Mean nearest-neighbour distance and density of states near the Fermi level of crystals that contain nitrogen

Each of the 11 crystals that contain nitrogen in the table was calculated with rVV10 in VASP 6.6.1, and the table gives the resulting mean nearest-neighbour distance and density of states near the Fermi level.

| crystal | structure | mean nearest-neighbour distance (Å) | DOS within 0.2 eV of the Fermi level (states/eV per atom) |
|---|---|---|---|
| ZrNbN2 | P4/mmm | 2.2726 | 0.48 |
| ReBrN | P-6m2 | 2.3998 | 0.65 |
| NbN | NiAs type | 2.2347 | 0.20 |
| TaW2CN2 | P-6m2 | 2.2269 | 0.33 |
| Ga2PN | P-6m2 | 2.1282 | 0.12 |
| HfNbN2 | P4/mmm | 2.2573 | 0.46 |
| ScBN2 | C2/m | 1.6561 | 0.13 |
| OsBrN | P-6m2 | 2.4208 | 0.88 |
| HfIn3N4 | Pm-3m | 2.3761 | 0.28 |
| AlGaSbN | P3m1 | 2.1354 | 0.29 |
| ZrTaNb2N4 | P3m1 | 2.2427 | 0.23 |

In mean nearest-neighbour distance, the table spans from ScBN2, at 1.6561 Å, up to OsBrN, at 2.4208 Å. As a rule, though not without exceptions, the density of states near the Fermi level is higher for crystals whose mean nearest-neighbour distance is larger. A departure from this pattern is seen for NbN and AlGaSbN. Their mean nearest-neighbour distances are 2.2347 Å and 2.1354 Å, so NbN has the larger mean nearest-neighbour distance, but the densities of states near the Fermi level are 0.20 states/eV per atom and 0.29 states/eV per atom, so the density of states near the Fermi level of NbN is lower. With mean nearest-neighbour distances of 2.3998 Å and 2.3761 Å, ReBrN and HfIn3N4 are almost alike in this respect, but the density of states near the Fermi level is 0.65 states/eV per atom for ReBrN and 0.28 states/eV per atom for HfIn3N4. The calculations describe the crystals as given, but they cannot show whether each one can be made, and some have so far existed only on paper.